**Table of density, formation energy and maximum zone-centre phonon frequency without LO shift for crystals of space group P4/mmm**

The table below gives the density, formation energy and maximum zone-centre phonon frequency without LO shift of 17 crystals of space group P4/mmm, as calculated with PBEsol in VASP. No calculation was needed for the mean atomic mass, since it follows from the formula.

| crystal | mean atomic mass (u) | density (g/cm³) | formation energy (eV/atom) | max. phonon at Γ, no LO shift (cm⁻¹) |
|---|---|---|---|---|
| Cd7Pb | 124 | 9.2 | 0.0434 | 118 |
| CaEu | 96 | 4.1 | 0.0299 | 138 |
| Al5RhW2 | 76 | 8.5 | −0.1142 | 372 |
| Ti2CoCu | 55 | 6.8 | −0.2240 | 237 |
| InAgO | 80 | 7.8 | −0.2608 | 364 |
| TiRu2Mo | 86 | 10.1 | −0.2662 | 284 |
| CaPbBi2 | 166 | 9.4 | −0.4253 | 147 |
| Pb2SeS | 131 | 8.0 | −0.5345 | 102 |
| MgSnTeS | 76 | 5.0 | −0.6124 | 212 |
| PbSbNO2 | 75 | 9.3 | −0.6212 | 764 |
| Ca2MgPN | 30 | 2.7 | −1.0090 | 591 |
| CsGeI2Br | 108 | 4.7 | −1.0786 | 48 |
| Sc5AlN6 | 28 | 4.3 | −1.9132 | 749 |
| HfSn3O6 | 63 | 7.7 | −1.9500 | 777 |
| Mg2ZrHfO6 | 41 | 5.2 | −2.6554 | 867 |
| AlTlF4 | 51 | 6.1 | −2.9870 | 620 |
| BaSr2Zr3O9 | 49 | 5.7 | −3.3828 | 785 |

The highest maximum zone-centre phonon frequency without LO shift in the table is found for Mg2ZrHfO6 (867 cm⁻¹), and the lowest for CsGeI2Br (48 cm⁻¹). The maximum zone-centre phonon frequency without LO shift and the mean atomic mass broadly run in opposite directions: the crystals with a higher maximum zone-centre phonon frequency without LO shift mostly have a lower mean atomic mass.

This does not hold for HfSn3O6 and Ca2MgPN. The maximum zone-centre phonon frequency without LO shift of HfSn3O6 is higher (777 cm⁻¹ against 591 cm⁻¹), but its mean atomic mass is higher, at 63 u against 30 u. Likewise, Al5RhW2 does not follow the tendency when set beside Ti2CoCu. At 372 cm⁻¹, its maximum zone-centre phonon frequency without LO shift is higher than the 237 cm⁻¹ of Ti2CoCu, while its mean atomic mass (76 u) is higher than that of Ti2CoCu (55 u). The 5 crystals that contain oxygen have a mean maximum zone-centre phonon frequency without LO shift of 711 cm⁻¹, and the others one of 302 cm⁻¹.